### Calculated minimum direct gaps of crystals that contain oxygen

The table holds calculated minimum direct gaps of 14 crystals that contain oxygen. Method: PBEsol. Program: Quantum ESPRESSO. The mean atomic mass is not a calculated result. It follows from the formula.

| crystal | structure | mean atomic mass (u) | minimum direct gap (eV) |
|---|---|---|---|
| NaAuO2 | Cmcm | 63.0 | 1.59 |
| Sr2CuAuO4 | C2/m | 62.5 | 1.20 |
| HfAg2MoO6 | R-3 | 58.6 | 1.01 |
| SnO2 | P6_322 | 50.2 | 2.13 |
| WMoO6 | P4mm | 47.0 | 0.18 |
| LiZr2SbO6 | C2/m | 40.7 | 2.35 |
| Sc2AlGaS5O | Cm | 36.3 | 0.64 |
| Y2Ti2O7 | Fd-3m | 35.0 | 2.87 |
| Ti2SnO6 | C222 | 34.5 | 3.58 |
| ZrTiGe2O8 | I-4m2 | 34.4 | 3.06 |
| TiGeO4 | P2_1 | 30.7 | 4.07 |
| KAgH2O2 | Pma2 | 30.2 | 1.35 |
| Al2O3 | Cmc2_1 | 20.4 | 4.16 |
| SiO2 | I-4m2 | 20.0 | 5.76 |

- Crystals with a larger minimum direct gap mostly have a lower mean atomic mass.
- NaAuO2 does not follow this. Its minimum direct gap is larger than that of WMoO6, 1.59 eV against 0.18 eV. Yet its mean atomic mass is higher: 63.0 u against 47.0 u.
- SiO2 has the largest minimum direct gap in the table, 5.76 eV. The smallest minimum direct gap belongs to WMoO6, with 0.18 eV.